The table below lists the gap between filled and empty levels and maximum atomic spin moment of 9 point defects in crystals that contain silicon. I calculate all values with HSE03 in the unnamed plane-wave code. For the structures, I rely on relaxations done with PBEsol before the present calculations.

| crystal | crystal structure | defect | gap between filled and empty levels (eV) | max. spin moment of an atom (μB) |
|---|---|---|---|---|
| MgZnSi2O6 | R3 | 7.14% V | 2.988 | 0.8 |
| Si3Ge3N8 | Cc | N-on-Si antisite (site 1 of 3), cell of 28 atoms | 1.400 | 0.3 |
| SiGeSn2O8 | Cmm2 | Nb-doped, cell of 48 atoms | 1.089 | 0.5 |
| TiSiO4 | P2 | Cl-doped, cell of 36 atoms | 0.893 | 0.3 |
| YScSiO5 | C2 | middle pair of F dopants, cell of 32 atoms | 0.508 | 0.4 |
| SiGe3O8 | C2 | In-doped, cell of 48 atoms | 0.315 | 0.3 |
| HfSiC2 | Cm | B-doped, cell of 32 atoms | 0.216 | 0.2 |
| Si2SnO6 | C2 | In-doped, cell of 36 atoms | 0.000 | 0.1 |
| TiSiC2 | R3m | In-doped, cell of 28 atoms | 0.000 | 0.1 |

The mean maximum atomic spin moment is 0.4 μB among the crystals that contain oxygen (there are 6) and 0.2 μB among the others. As a rule, though not a strict one, a crystal with a larger gap between filled and empty levels also has a larger maximum atomic spin moment. Against this tendency, the N-on-Si antisite in Si3Ge3N8 has a larger gap between filled and empty levels than YScSiO5 (middle pair of F dopants) (1.400 eV against 0.508 eV) and yet a smaller maximum atomic spin moment (0.3 μB against 0.4 μB).